Computed net spin moment per atom and mean nearest-neighbour distance for films with (11-20) faces that contain sulfur

The table below lists the net spin moment per atom and mean nearest-neighbour distance of 6 films with (11-20) faces that contain sulfur, all calculated with PBE in GPAW 26.7.0.

```json
[
  {"crystal": "MnZnSO(11-20)", "crystal structure": "P3m1", "film": "7.3 Å", "net moment per atom (μB)": 1.25, "mean nearest-neighbour distance (Å)": 2.04},
  {"crystal": "CrCuS2(11-20)", "crystal structure": "R3m", "film": "3.5 Å", "net moment per atom (μB)": 0.75, "mean nearest-neighbour distance (Å)": 2.25},
  {"crystal": "MnCoS2(11-20)", "crystal structure": "R-3m", "film": "5.3 Å", "net moment per atom (μB)": 1.19, "mean nearest-neighbour distance (Å)": 2.28},
  {"crystal": "LiCrSeS(11-20)", "crystal structure": "R3m", "film": "5.4 Å", "net moment per atom (μB)": 0.75, "mean nearest-neighbour distance (Å)": 2.38},
  {"crystal": "LiMnS2(11-20)", "crystal structure": "R-3m", "film": "5.3 Å", "net moment per atom (μB)": 1.00, "mean nearest-neighbour distance (Å)": 2.38},
  {"crystal": "KTiS2(11-20)", "crystal structure": "R-3m", "film": "7.3 Å", "net moment per atom (μB)": 0.23, "mean nearest-neighbour distance (Å)": 2.57}
]
```

The table spans net spin moment per atom values from 0.23 μB for KTiS2(11-20) up to 1.25 μB for MnZnSO(11-20). There is a general tendency for the net spin moment per atom to be smaller in crystals whose mean nearest-neighbour distance is larger. Exceptions exist. For LiMnS2(11-20), the mean nearest-neighbour distance is 2.38 Å and the net spin moment per atom 1.00 μB, for CrCuS2(11-20) they are 2.25 Å and 0.75 μB, so the mean nearest-neighbour distance of LiMnS2(11-20) is larger while its net spin moment per atom is larger. Of the crystals listed, 3 contain manganese. Their mean net spin moment per atom is 1.15 μB, while the others have a mean of 0.58 μB.